**Phonon-limited resistivities at 300 K for a set of crystals that contain magnesium**

The table lists 15 crystals that contain magnesium together with their phonon-limited resistivities at 300 K, calculated with r2SCAN in the unnamed code. Mean atomic masses are included for reference. They are fixed by the formula and are not calculated quantities.

| crystal | structure | mean atomic mass (u) | resistivity from phonons at 300 K (μΩ cm) |
|---|---|---|---|
| LiMg | CsCl type | 16 | 6 |
| Mg2Sc6O | Fm-3m | 37 | 70 |
| MgTi4InC2 | P-6m2 | 44 | 18 |
| MgScCu2 | Heusler | 49 | 14 |
| MgCu2 | cubic Laves | 50 | 5 |
| LaMg3 | Fm-3m | 53 | 20 |
| Mg2Cd | antifluorite | 54 | 7 |
| Y3Mg2Al | P-3m1 | 57 | 40 |
| Sr3MgO | Pm-3m | 61 | 43 |
| MgAg | CsCl type | 66 | 4 |
| Y3Mg2In | P-3m1 | 72 | 45 |
| BaMgGa | P4/nmm | 77 | 51 |
| MgAg3 | P6_3/mmc | 87 | 3 |
| Lu3MgO | Pm-3m | 113 | 36 |
| MgAuSn | half-Heusler | 113 | 7 |

The phonon-limited resistivity at 300 K ranges from 3 μΩ cm for MgAg3 to 70 μΩ cm for Mg2Sc6O. A relation between the mean atomic mass and the phonon-limited resistivity at 300 K is not apparent from these data. Averaged over the 3 crystals that contain oxygen, the phonon-limited resistivity at 300 K is 50 μΩ cm, compared with 18 μΩ cm for the others.